# Calculated ionisation energy and electron affinity of single layers that contain selenium

Below are 16 single layers that contain selenium. For each one the ionisation energy and electron affinity were calculated with HSE06@PBE, using GPAW. The atomic positions and cells had already been relaxed with PBE.

| crystal | ionisation energy (eV) | electron affinity (eV) |
|---|---|---|
| Ge4TeSe3 | 4.659 | 3.22 |
| PbSe | 4.813 | 3.10 |
| WTeSe | 4.931 | 3.31 |
| Bi2Se2O | 5.705 | 4.20 |
| GeBiSbTe2Se2 | 5.735 | 4.49 |
| BiSbSe3 | 5.931 | 4.88 |
| ZrSe2 | 6.068 | 4.69 |
| Ga3In3Te2Se4 | 6.076 | 4.07 |
| Bi3SbSe6 | 6.096 | 4.90 |
| AlInSe2 | 6.194 | 3.88 |
| SiGeSn2Se6S2 | 6.374 | 5.47 |
| Be2SnSe6O | 6.532 | 4.25 |
| SiGeSn2Se4S4 | 6.539 | 5.55 |
| In2Se3 | 6.665 | 5.62 |
| SiGeSn2Se2S6 | 6.739 | 5.54 |
| Y2Se3 | 7.214 | 4.20 |

The ionisation energy ranges from 4.659 eV for Ge4TeSe3 to 7.214 eV for Y2Se3. The ionisation energy and the electron affinity mostly rise together. A crystal with a higher ionisation energy usually has a larger electron affinity. The trend has exceptions. One is Y2Se3. Its ionisation energy is 7.214 eV, above the 6.096 eV of Bi3SbSe6. But its electron affinity, 4.20 eV, is smaller than the 4.90 eV of Bi3SbSe6.